The table summarizes WC results from SIESTA 5.4.2 for the elastic constant C11 and mean nearest-neighbour distance of 10 elemental crystals.

```
crystal,C11 (GPa),mean nearest-neighbour distance (Å)
Se (P3_221),51.6,2.505
Li (bcc),12.9,2.967
In (fcc),40.6,3.326
Mo (bcc),493.6,2.721
Co (fcc),324.8,2.456
In (I4/mmm),43.1,3.301
W (bcc),558.5,2.739
Na (I4/mmm),11.7,3.616
Fe (fcc),353.6,2.418
C (diamond),1037.1,1.551
```

In this set the elastic constant C11 and the mean nearest-neighbour distance pull in opposite directions: where the elastic constant C11 is higher, the mean nearest-neighbour distance is mostly smaller. W does not fit this tendency: its elastic constant C11 is higher than that of Co (558.5 GPa against 324.8 GPa), yet its mean nearest-neighbour distance is larger (2.739 Å against 2.456 Å). At one end of the range sits C, with an elastic constant C11 of 1037.1 GPa. At the other end is Na, with 11.7 GPa.